## Mean nearest-neighbour distance, Young's modulus and Poisson's ratio of crystals that contain calcium

Listed are 8 crystals that contain calcium and their mean nearest-neighbour distance, Young's modulus and Poisson's ratio. The calculations used SevenNet-l3i5+D3(BJ) and were carried out in SevenNet. Calculations of this kind do not show whether all of these crystals can be made. Some of them exist only on paper.

\begin{tabular}{lrrr}
\hline
crystal & mean nearest-neighbour distance (Å) & Young's modulus (GPa) & Poisson's ratio \\
\hline
CaMgH4O4 (C2/m) & 1.2227 & 79.7 & 0.2540 \\
SrCaHf2O6 (Imm2) & 2.1400 & 216.8 & 0.2799 \\
BaCaSn2O6 (P4/mmm) & 2.2063 & 213.7 & 0.2601 \\
BaCaHf2O6 (P4/mmm) & 2.2212 & 229.6 & 0.2708 \\
Ca8BiAs3O2 (Amm2) & 2.5913 & 72.7 & 0.2822 \\
Ca4BiAsO (Cmcm) & 2.6267 & 49.2 & 0.3423 \\
Ca8Bi3AsO2 (Amm2) & 2.6402 & 43.2 & 0.3502 \\
Sr2Ca2BiSbO (I4mm) & 2.7695 & 54.5 & 0.3085 \\
\hline
\end{tabular}

As a rule here, the mean nearest-neighbour distance is larger in crystals whose Poisson's ratio is higher. Not every crystal fits. SrCaHf2O6 has the higher Poisson's ratio (0.2799, against 0.2601 for BaCaSn2O6) but the smaller mean nearest-neighbour distance (2.1400 Å, against 2.2063 Å).